Table of estimated Vickers hardness and Poisson's ratio for crystals that contain gallium

For each of 9 crystals that contain gallium the table gives estimated Vickers hardness and Poisson's ratio from PET-OMAD-S calculations run in UPET 0.3.1.

| crystal | estimated Vickers hardness (GPa) | Poisson's ratio |
|---|---|---|
| GaAlN2 (P-4m2) | 16 | 0.2617 |
| GaAlAs2 (I-42d) | 6 | 0.2627 |
| AlGa3P4 (P-43m) | 7 | 0.2646 |
| Ga3InAsP3 (P3m1) | 6 | 0.2721 |
| Al2GaAsP2 (I-4m2) | 6 | 0.2739 |
| GaInAsP (P-4m2) | 5 | 0.2825 |
| Al4GaIn3As2P6 (Cm) | 5 | 0.2924 |
| Ga3InSb3As (P3m1) | 3 | 0.2926 |
| AlGaIn4P6 (P1) | 5 | 0.2947 |

The Poisson's ratio is highest for AlGaIn4P6 (0.2947) and lowest for GaAlN2 (0.2617). In this table, a higher Poisson's ratio usually comes with a lower estimated Vickers hardness.

An exception: AlGa3P4 has a higher Poisson's ratio than GaAlAs2 (0.2646 against 0.2627), yet its estimated Vickers hardness is higher (7 GPa against 6 GPa). For GaAlN2, the Poisson's ratio is 0.2617 and the estimated Vickers hardness is 16 GPa. For GaAlAs2, they are 0.2627 and 6 GPa. The Poisson's ratios nearly agree, while the estimated Vickers hardnesses do not. Mean Poisson's ratio: 0.2869 for the 5 crystals that contain indium, 0.2657 for the remaining ones.